# Crystals that contain aluminium: net spin moment per atom and Fermi velocity

For 12 crystals that contain aluminium I ran PBEsol calculations in the unnamed plane-wave code to get the net spin moment per atom and Fermi velocity. The values are in the table.

| crystal | structure | net moment per atom (μB) | mean Fermi velocity (×10⁵ m/s) |
|---|---|---|---|
| MnAlNiIr | Pmmm | 1.08 | 4.16 |
| Al2CoRh | C2/m | 0.16 | 3.69 |
| MnAl2Ni | P4/mmm | 0.25 | 3.50 |
| TiAl | WC type | 0.04 | 2.95 |
| AlCoCuIr | I-4m2 | 0.43 | 2.60 |
| AlCo | C2/m | 0.22 | 2.56 |
| AlRuN2 | P-4m2 | 0.14 | 2.55 |
| AlCoCuRu | I-4m2 | 0.42 | 2.26 |
| AlRu3 | Fm-3m | 0.31 | 2.19 |
| TiAl2Ni | Heusler | 0.00 | 2.02 |
| AlCoNiCu | I-4m2 | 0.23 | 1.82 |
| MnAlFeCo | F-43m | 0.75 | 0.95 |

Sorting by the net spin moment per atom does not bring the Fermi velocity into any recognisable order.